Crystals of space group Pm-3m: lattice parameter a, Debye temperature and Young's modulus

Using GPAW 26.7.0 at the LDA level, we calculated the lattice parameter a, Debye temperature and Young's modulus of 14 crystals of space group Pm-3m. The values are listed below.

```
crystal   a (Å)  elastic Debye temperature (K)  Young's modulus (GPa)
Ca3BiN    4.790                         379.86                 128.21
CaB6      4.089                         908.85                 222.61
Ca3AsN    4.656                         498.41                 138.81
Ca3AsCl3  5.600                         364.54                  73.79
Hf3NbC4   4.535                         608.28                 509.68
SrB6      4.137                         872.24                 283.68
Ca3PCl3   5.540                         403.58                  78.11
MgPb3Se4  5.922                         230.61                  82.92
Ti3InC    4.160                         550.23                 256.03
Mg3PbSe4  5.618                         307.02                  95.14
Ca3SbN    4.752                         446.76                 133.57
CeB6      4.058                         779.27                 313.34
Y4PS3     5.446                         430.16                 156.63
Ca3PN     4.619                         563.76                 141.75
```

There is a general tendency for the Young's modulus to fall as the lattice parameter a rises: a larger lattice parameter a mostly goes with a lower Young's modulus. Hf3NbC4 and CaB6 go against this tendency. The lattice parameter a is larger for Hf3NbC4 (4.535 Å) than for CaB6 (4.089 Å), whereas the Young's modulus of Hf3NbC4, 509.68 GPa, is higher than that of CaB6, 222.61 GPa. The mean Young's modulus is 130.98 GPa among the 7 crystals that contain calcium and 242.49 GPa among the remainder.